### Computed surface energy and mean nearest-neighbour distance across films with (001) faces

Below are 11 films with (001) faces with their surface energy and mean nearest-neighbour distance. Each value was computed in LAMMPS at the MEAM level.

<table>
<tr><th>crystal</th><th>crystal structure</th><th>film</th><th>surface energy (J/m²)</th><th>mean nearest-neighbour distance (Å)</th></tr>
<tr><td>Mo(001)</td><td>bcc</td><td>7.9 Å</td><td>2.9</td><td>2.724</td></tr>
<tr><td>Ir(001)</td><td>fcc</td><td>9.7 Å</td><td>2.9</td><td>2.715</td></tr>
<tr><td>Rh(001)</td><td>fcc</td><td>9.4 Å</td><td>2.9</td><td>2.687</td></tr>
<tr><td>Fe2Co3(001)</td><td>I4/mmm</td><td>14.2 Å</td><td>2.7</td><td>2.446</td></tr>
<tr><td>Pt(001)</td><td>fcc</td><td>6.0 Å</td><td>2.3</td><td>2.741</td></tr>
<tr><td>Co2Pd(001)</td><td>Immm</td><td>4.0 Å</td><td>2.0</td><td>2.482</td></tr>
<tr><td>NiPd(001)</td><td>C2/m</td><td>13.0 Å</td><td>1.8</td><td>2.576</td></tr>
<tr><td>Y(001)</td><td>fcc</td><td>10.0 Å</td><td>1.7</td><td>3.492</td></tr>
<tr><td>Pd(001)</td><td>fcc</td><td>9.7 Å</td><td>1.7</td><td>2.727</td></tr>
<tr><td>AlCo(001)</td><td>P2_13</td><td>9.1 Å</td><td>1.7</td><td>2.329</td></tr>
<tr><td>AlPt(001)</td><td>P2_13</td><td>9.7 Å</td><td>1.4</td><td>2.498</td></tr>
</table>

No clear trend links the mean nearest-neighbour distance to the surface energy here.